### The density and mean nearest-neighbour distance of crystals that contain aluminium

Below are calculated values for 9 crystals that contain aluminium. The table gives the density and mean nearest-neighbour distance, computed with BEEF-vdW in VASP. The calculations do not give the mean atomic mass. It is derived from the formula of each crystal.

```
crystal             density (g/cm³)  mean atomic mass (u)  mean nearest-neighbour distance (Å)
AlIn4Sb5 (R3m)                  5.1                   110                               2.8333
YAl4Ni3 (Im-3m)                 5.0                    47                               2.7154
AlGaIn2Se4 (I-42m)              4.8                    80                               2.6389
AlIn4As5 (R3m)                  5.0                    86                               2.6278
AlCu3 (Cu3Au type)              7.1                    54                               2.6235
Al4CuIr (Pmmn)                  6.0                    61                               2.5318
AlO (I4/mmm)                    2.7                    21                               1.9412
AlN (wurtzite)                  3.2                    20                               1.9026
Al2O3 (I4/mmm)                  2.8                    20                               1.7799
```

At the top of the range in mean nearest-neighbour distance is AlIn4Sb5, with 2.8333 Å. At the bottom is Al2O3, with 1.7799 Å. In general, a higher mean atomic mass goes with a larger mean nearest-neighbour distance. AlIn4As5 and YAl4Ni3 go against this. AlIn4As5 has a higher mean atomic mass (86 u against 47 u), yet its mean nearest-neighbour distance is smaller (2.6278 Å against 2.7154 Å).